# Computed mean nearest-neighbour distance and extinction coefficient at 193 nm of crystals that contain lutetium

The table lists the mean nearest-neighbour distance and extinction coefficient at 193 nm of 8 crystals that contain lutetium, calculated at the PBEsol level with GPAW.

| crystal | mean nearest-neighbour distance (Å) | extinction coefficient at 193 nm |
|---|---|---|
| Lu3ScSb4 (Pm-3m) | 2.972 | 2.1 |
| LuY2AlN (P4/mmm) | 2.521 | 1.6 |
| Lu2YAlN (P4/mmm) | 2.498 | 1.6 |
| Lu5YAl2N2 (I4/mmm) | 2.485 | 1.7 |
| Lu3AlN (Pm-3m) | 2.480 | 1.7 |
| LuYN2 (P-3m1) | 2.385 | 1.2 |
| LaLuO3 (Pnma) | 2.229 | 1.0 |
| LuYO3 (Pnma) | 2.182 | 1.1 |

Crystals with a higher extinction coefficient at 193 nm tend to have a larger mean nearest-neighbour distance. This tendency is not without exceptions. Although Lu5YAl2N2 has the higher extinction coefficient at 193 nm (1.7 against 1.6 for LuY2AlN), its mean nearest-neighbour distance of 2.485 Å is smaller than that of LuY2AlN, 2.521 Å. The highest extinction coefficient at 193 nm in the table, 2.1, belongs to Lu3ScSb4, and the lowest, 1.0, to LaLuO3.